# Calculated elastic constant C33, elastic constant C13, elastic constant C11 and band gap of crystals that contain oxygen

Using VASP 6.6.1 at the PBEsol level, the elastic constant C33, elastic constant C13, elastic constant C11 and band gap were worked out for 13 crystals that contain oxygen, as the table shows.

| crystal | structure | C33 (GPa) | C13 (GPa) | C11 (GPa) | band gap (eV) |
|---|---|---|---|---|---|
| NbGaPb2O6 | P4/mmm | 270.7 | 116 | 326.9 | 1.13 |
| Ti2AlCuO6 | R3 | 304.0 | 129 | 353.9 | 1.03 |
| Ba2NbFeO6 | P4/mmm | 165.9 | 90 | 308.4 | 0.00 |
| ScGaCu2O4 | P-3m1 | 440.6 | 109 | 215.6 | 1.05 |
| KCuO | I4/mmm | 63.7 | 17 | 61.7 | 1.22 |
| MgZnHgO3 | P3m1 | 227.8 | 85 | 149.6 | 0.00 |
| SnPbO3 | R-3 | 18.4 | 25 | 154.5 | 2.77 |
| Zn3CdO4 | P-4m2 | 158.2 | 124 | 192.1 | 0.17 |
| YAlO3 | R-3 | 276.2 | 105 | 304.2 | 4.73 |
| CdBi2O6 | P-31m | 101.6 | 68 | 199.7 | 0.00 |
| BaSr2Ti3O9 | P-3m1 | 338.8 | 105 | 340.0 | 1.79 |
| Ba2NbO4 | I4/mmm | 204.8 | 80 | 231.9 | 0.00 |
| BaNaNb2O6 | P4/mmm | 388.2 | 88 | 326.4 | 0.00 |

No crystal in the table exceeded the elastic constant C11 of Ti2AlCuO6, which came to 353.9 GPa, and none fell below the 61.7 GPa of KCuO. Crystals with a higher elastic constant C11 mostly had a higher elastic constant C33 as well. A counterexample came from NbGaPb2O6 and ScGaCu2O4: with 326.9 GPa the elastic constant C11 of NbGaPb2O6 was higher than the 215.6 GPa of ScGaCu2O4, but its elastic constant C33 of 270.7 GPa was lower than 440.6 GPa.